Point defects in crystals that contain gold: distance to the site's neighbours and change in volume per atom

For 18 point defects in crystals that contain gold, distance to the site's neighbours and change in volume per atom were calculated with MACE-MPA-0, using MACE 0.3.16. The table gives the results.

| crystal | crystal structure | defect | mean distance to neighbours (Å) | change in volume (%) |
|---|---|---|---|---|
| In2Ag9Au | P4/mmm | Al-doped, cell of 24 atoms | 2.9262 | −1.54 |
| InAuPd2Sn | P3m1 | Fe-doped, cell of 30 atoms | 2.8095 | −1.12 |
| AuPt7 | Fm-3m | 14.3% Pd | 2.8184 | −0.43 |
| Cu2AuAsS4 | P-42m | Zn-doped, cell of 32 atoms | 2.3541 | −0.07 |
| Cu3Au3Sn5Bi | P3m1 | 11.1% Ag | 2.8941 | −0.02 |
| TiAu | P4/nmm | 6.25% Ag | 2.9960 | 0.07 |
| AuSn4 | Ccce | 16.7% Ag | 2.9363 | 0.14 |
| InAgAu3 | P3m1 | Sn-doped, cell of 30 atoms | 3.1195 | 0.16 |
| Ca2Au2Pb | P4/mbm | Bi-doped, cell of 30 atoms | 3.5456 | 0.25 |
| CuAu7 | Fm-3m | Zn-doped, cell of 32 atoms | 2.9286 | 0.40 |
| Au2O3 | Fdd2 | 5.56% N | 1.9901 | 0.43 |
| InAu3 | Pmmn | 12.5% Sn | 3.0214 | 0.51 |
| CaAuAs | P6_3/mmc | 25% La | 3.2778 | 0.65 |
| La2AgAuSb4 | P-4m2 | In-doped, cell of 32 atoms | 3.2683 | 0.68 |
| YAgAu4 | F-43m | Cd-doped, cell of 24 atoms | 2.7705 | 0.72 |
| K5AuAs2 | P6_3/mmc | Ge-doped, cell of 32 atoms | 2.4819 | 1.14 |
| Ga2Au | antifluorite | Sn-doped, cell of 24 atoms | 2.7790 | 2.12 |
| Al4CuAu | Cmme | 12.5% Cd | 3.0426 | 3.17 |

Across these crystals, distance to the site's neighbours does not follow change in volume per atom in any clear way. 3.5456 Å for Bi-doped Ca2Au2Pb is the largest distance to the site's neighbours listed. The smallest is 1.9901 Å, for Au2O3 with 5.56% N.